## Crystals of space group P31m: calculated band gap, density and volume per atom

The values below are band gap, density and volume per atom of 16 crystals of space group P31m, computed with PBEsol as implemented in GPAW. Mean atomic masses are taken from the formulas, while all other values are calculated.

```
crystal       mean atomic mass (u)  band gap (eV)  density (g/cm³)  volume per atom (Å³)
Al5BN6                        19.1          4.396              3.3                 9.656
Mg5ZnS6                       31.6          3.089              2.4                21.972
Al6SbAs3P2                    47.5          1.563              3.4                22.977
Si6GeC5                       25.1          1.389              3.5                11.796
Al5GaAs6                      54.5          1.274              3.9                22.968
Li3Al2GaO6                    20.0          1.222              3.2                10.525
Zn2Cd2TeSe2S                  84.1          0.793              5.5                25.538
Al3Ga2BAs6                    56.7          0.608              4.5                21.154
SiGe5C6                       38.6          0.538              5.3                12.064
Mg3SiGe2N6                    27.5          0.495              3.9                11.633
Ga5BAs6                       67.4          0.398              5.3                21.146
Al6As2PN3                     32.1          0.000              3.4                15.643
W5MoSi3C3                     94.6          0.000             12.7                12.405
ZrTa2Si9C12                   35.4          0.000              5.1                11.485
Ti5SiC6                       28.3          0.000              4.1                11.488
Al6AsP2N3                     28.4          0.000              3.1                15.318
```

The largest volume per atom in the table belongs to Zn2Cd2TeSe2S (25.538 Å³), the smallest to Al5BN6 (9.656 Å³). Where the volume per atom is larger, the mean atomic mass is usually higher too. Mg5ZnS6 has a larger volume per atom than W5MoSi3C3 (21.972 Å³ against 12.405 Å³), yet its mean atomic mass is lower: 31.6 u against 94.6 u. For the 6 crystals that contain silicon, the mean volume per atom comes to 11.812 Å³. The remaining crystals average 18.690 Å³.